For 14 films that contain molybdenum we calculated density of states near the Fermi level and work function with PBE, using CP2K, and collected the results in the table. These calculations start from structures that had already been relaxed with PBEsol.

```
crystal,crystal structure,film,DOS within 0.2 eV of the Fermi level (states/eV per atom),work function (eV)
MoGeC2(11-20),P3m1,8.0 Å,0.32,4.5
WMo4C5(010),–,"14 Å, Mo at the surface",0.34,3.9
MoSi2C3(010),Imm2,19.2 Å,0.39,5.2
WMoN2(100),Imm2,8.5 Å,0.55,4.5
TaMo4(0001),–,"14 Å, Mo at the surface",0.72,3.9
W3Mo2(110),C2/m,12.6 Å,0.73,4.2
W2Mo5(0001),–,"13 Å, Mo at the surface",0.78,4.0
WMo(010),Imma,8.9 Å,0.78,4.8
TiMoN(110),I4_1md,7.4 Å,0.83,3.4
Hf2Mo2CN(100),Cmmm,3.5 Å,0.84,3.9
MoSiGe(100),I4mm,4.9 Å,0.93,4.8
Ru3Mo(0001),P6_3/mmc,8.6 Å,1.00,4.6
WMoSi4(001),I4_1/amd,3.9 Å,1.10,4.5
RuMo(11-20),WC type,4.1 Å,1.31,4.1
```

For the work function, the two ends of the table are TiMoN(110) at 3.4 eV and MoSi2C3(010) at 5.2 eV. Knowing the work function of a crystal in this table tells little about its density of states near the Fermi level. The 3 crystals that contain silicon have a mean work function of 4.8 eV. The others average 4.2 eV.